Mean nearest-neighbour distance, density and formation energy for a set of crystals of three elements

Below are the mean nearest-neighbour distance, density and formation energy of 14 crystals of three elements. The values are results of HSE06 calculations carried out with the unnamed plane-wave code. Unlike the other columns, the mean atomic mass is not calculated but taken from the formula.

| crystal | mean atomic mass (u) | mean nearest-neighbour distance (Å) | density (g/cm³) | formation energy (eV/atom) |
|---|---|---|---|---|
| NaBF4 (Cmcm) | 18.30 | 1.552 | 2.469 | -3.10 |
| AlCuO2 (R-3m) | 30.63 | 1.873 | 5.108 | -2.19 |
| VWB4 (Pmma) | 46.34 | 1.924 | 9.406 | -0.41 |
| Ge3Se4O2 (P1) | 62.86 | 2.035 | 4.446 | -0.62 |
| Ti4CN2 (I4/mmm) | 33.07 | 2.063 | 5.078 | -1.43 |
| HfNb3N4 (I4/mmm) | 64.15 | 2.206 | 9.895 | -1.22 |
| GaWS4 (C2/m) | 63.63 | 2.327 | 5.467 | -0.49 |
| Zn2SeS (P-4m2) | 60.45 | 2.389 | 4.665 | -0.91 |
| Zr2GaC (P6_3/mmc) | 66.05 | 2.464 | 6.486 | -0.88 |
| Zn6Se5S (C2/m) | 68.27 | 2.596 | 6.118 | -0.56 |
| YAgS2 (P-42_1m) | 65.22 | 2.635 | 4.940 | -1.55 |
| Ti2CuRu (P4/mmm) | 65.09 | 2.649 | 7.550 | -0.45 |
| Ta2AlRu3 (P4/mmm) | 115.35 | 2.665 | 12.966 | -0.75 |
| Pb5SeS4 (C2/m) | 124.32 | 2.982 | 7.611 | -0.57 |

Crystals with a larger mean nearest-neighbour distance mostly also have a higher mean atomic mass. The trend is broken by Zn2SeS and HfNb3N4. With 2.389 Å, Zn2SeS has a larger mean nearest-neighbour distance than HfNb3N4 with 2.206 Å, but the mean atomic mass of Zn2SeS (60.45 u) is lower than that of HfNb3N4 (64.15 u). Pb5SeS4 has the largest mean nearest-neighbour distance (2.982 Å) and NaBF4 the smallest (1.552 Å).